Calculated maximum atomic spin moment and formation energy of crystals that contain hafnium

With PBEsol in SIESTA, the maximum atomic spin moment and formation energy were calculated for 19 crystals that contain hafnium. The table collects the results. Mean atomic masses are derived from the formulas and do not come from the calculations.

| crystal | structure | max. spin moment of an atom (μB) | formation energy (eV/atom) | mean atomic mass (u) |
|---|---|---|---|---|
| HfVF6 | Fm-3m | 2.67 | −3.430 | 42.9 |
| Hf2TiNbO8 | I-4m2 | 0.46 | −3.299 | 52.1 |
| Hf2TiVO8 | P2 | 0.94 | −3.208 | 48.6 |
| La2HfMnO6 | P4/mmm | 2.63 | −3.099 | 60.7 |
| Hf2TiMoO8 | P2 | 1.37 | −3.033 | 52.4 |
| HfTi2WO8 | Pmmm | 0.37 | −3.017 | 48.8 |
| HfVO4 | R-3m | 1.09 | −3.013 | 48.9 |
| HfNbV2O8 | Pmmm | 1.35 | −2.825 | 41.8 |
| HfV3O8 | Pmmm | 1.10 | −2.739 | 38.3 |
| Zr6HfVN8 | P2/m | 1.28 | −2.082 | 55.6 |
| HfVN2 | Imm2 | 0.53 | −1.609 | 64.4 |
| Zr3HfCr2N6 | P-62m | 1.27 | −1.522 | 53.3 |
| Zr2HfTiS8 | Pmm2 | 0.27 | −1.318 | 55.4 |
| HfVS4 | Pc | 1.14 | −1.258 | 59.6 |
| HfVS4 | P-4m2 | 1.41 | −1.016 | 59.6 |
| HfCoNiSi2 | P4_2/mmc | 0.22 | −0.801 | 70.5 |
| Hf3Co3SiGe2 | P-6 | 0.05 | −0.743 | 98.4 |
| ZrHfAl2Fe2 | P-62m | 0.74 | −0.377 | 72.6 |
| CaHfFe4 | F-43m | 1.66 | 0.022 | 73.7 |

Of all entries, HfVF6 has the largest maximum atomic spin moment (2.67 μB) and Hf3Co3SiGe2 the smallest (0.05 μB). Knowing the formation energy of a crystal here says little about its maximum atomic spin moment.

Calculations of this kind do not show whether all of these crystals can be made. Some of them exist only on paper.